**Sulfur vacancies in crystals that contain sulfur, calculated gap between filled and empty levels and defect formation energy**

The following gap between filled and empty levels and defect formation energy of 13 sulfur vacancies in crystals that contain sulfur come from calculations I ran in VASP 6.6.1 with r2SCAN+D3(BJ).

| crystal | crystal structure | defect | gap between filled and empty levels (eV) | defect formation energy (eV) |
|---|---|---|---|---|
| Mo4Te3SeS4 | P3m1 | S vacancy (site 1 of 4), cell of 35 atoms | 0.00 | 3.67 |
| HfSn3S8 | Cm | S vacancy (site 8 of 8), cell of 23 atoms | 0.00 | 2.08 |
| W2Mo2Se3S5 | P3m1 | S vacancy (site 4 of 5), cell of 35 atoms | 0.42 | 3.61 |
| WMo3S8 | Imm2 | S vacancy (site 2 of 4), cell of 23 atoms | 0.26 | 3.37 |
| WSeS | P-6m2 | S vacancy (site 2 of 2), cell of 47 atoms | 0.40 | 3.82 |
| W3MoS8 | Pmm2 | S vacancy (site 3 of 4), cell of 23 atoms | 0.54 | 3.53 |
| In4Se3S | P3m1 | S vacancy, cell of 31 atoms | 0.62 | 2.95 |
| SiS2 | Ibam | S vacancy, cell of 35 atoms | 3.11 | 2.76 |
| Mo4Te3S5 | P3m1 | S vacancy (site 4 of 5), cell of 35 atoms | 0.00 | 3.66 |
| Mo2SeS3 | Pm | S vacancy (site 1 of 3), cell of 35 atoms | 0.57 | 3.37 |
| PtSnSe2S2 | P3m1 | S vacancy (next to 3 Pt), cell of 23 atoms | 0.14 | 2.32 |
| GaIn3Se3S | P3m1 | S vacancy, cell of 31 atoms | 0.61 | 2.88 |
| Al4TeSeS2 | P3m1 | S vacancy (site 2 of 2), cell of 71 atoms | 0.52 | 4.50 |

The defect formation energy and the gap between filled and empty levels do not follow each other in any clear way here.